Calculated densities of states near the Fermi level of crystals of space group Cmmm that contain molybdenum

Using Elk with PBEsol, we computed the densities of states near the Fermi level of 6 crystals of space group Cmmm that contain molybdenum, and the table reports the results. The geometries were taken from a preceding relaxation with PBE. Unlike the other columns, the mean atomic mass is fixed by the formula and was not calculated.

```
crystal  DOS within 0.2 eV of the Fermi level (states/eV per atom)  mean atomic mass (u)
W5Mo                                                          0.51                   169
WMo                                                           0.54                   140
NbMo                                                          0.63                    94
TaMo                                                          0.72                   138
MoSi                                                          0.76                    62
TiMoN                                                         0.77                    53
```

The mean atomic mass and the density of states near the Fermi level broadly move in opposite directions: a higher mean atomic mass usually goes with a lower density of states near the Fermi level. An example that departs from the trend is TaMo. Its mean atomic mass of 138 u lies above the 94 u of NbMo, yet its density of states near the Fermi level is higher: 0.72 states/eV per atom against 0.63 states/eV per atom. For WMo and TaMo, the mean atomic mass is nearly the same, 140 u and 138 u, whereas the density of states near the Fermi level differs clearly, 0.54 states/eV per atom compared with 0.72 states/eV per atom. The highest density of states near the Fermi level in the table belongs to TiMoN (0.77 states/eV per atom), and the lowest to W5Mo (0.51 states/eV per atom).